# Calculated minimum direct gap and electron affinity of films that contain bismuth

The table lists the minimum direct gap and electron affinity of 7 films that contain bismuth. All values come from calculations with HSE03 in VASP. A separate method, PBE, supplies the relaxed crystal structures used here.

```
crystal         crystal structure                     film  minimum direct gap (eV)  electron affinity (eV)
NaBiS2(100)                  Fdd2                    8.1 Å                     2.44                    2.95
TlBiSe2(11-20)               R-3m                    8.6 Å                     1.80                    3.42
CdBiS2Br(100)                C2/m                   13.2 Å                     1.44                    4.17
Li3Bi(0001)                     –   8 Å, Li at the surface                     1.28                    2.02
CsRb2Bi(0001)                   –  12 Å, Cs at the surface                     0.49                    1.78
Rb2KBi(0001)                    –   12 Å, K at the surface                     0.47                    2.23
NaLi2Bi(0001)                   –   8 Å, Na at the surface                     0.35                    1.77
```

No crystal here exceeds CdBiS2Br(100) in electron affinity (4.17 eV), and none falls below NaLi2Bi(0001) (1.77 eV). As a rule, the electron affinity is larger where the minimum direct gap is larger, with some exceptions. One exception involves NaBiS2(100) and CdBiS2Br(100). The minimum direct gap of NaBiS2(100) (2.44 eV) exceeds that of CdBiS2Br(100) (1.44 eV), while its electron affinity (2.95 eV) is smaller than that of CdBiS2Br(100) (4.17 eV).